For 12 crystals of space group I4/mmm, the table gives the mean nearest-neighbour distance and density as calculated with r2SCAN using the unnamed plane-wave code.

| crystal | mean nearest-neighbour distance (Å) | density (g/cm³) |
|---|---|---|
| ZrHf2C3 | 2.318 | 10.56 |
| ZnPb3 | 3.386 | 10.25 |
| Nb2MoCN2 | 2.139 | 8.29 |
| Pb8Te4Se3S | 3.153 | 7.90 |
| GaNi7P2 | 2.274 | 7.90 |
| BaRh2As2 | 2.643 | 7.65 |
| LaScPb | 3.212 | 7.13 |
| Li2In5Ag | 3.113 | 6.76 |
| Sr2Zn3As2O2 | 2.391 | 5.81 |
| TiAl2Mo | 2.733 | 5.32 |
| BaAl4 | 2.870 | 3.45 |
| TiAl4Cu | 2.634 | 3.29 |

Across these crystals, the density gives no clear guide to the mean nearest-neighbour distance. The mean nearest-neighbour distance ranges from 2.139 Å for Nb2MoCN2 to 3.386 Å for ZnPb3. Such calculations leave open whether all of these crystals can be made. Several are known only on paper.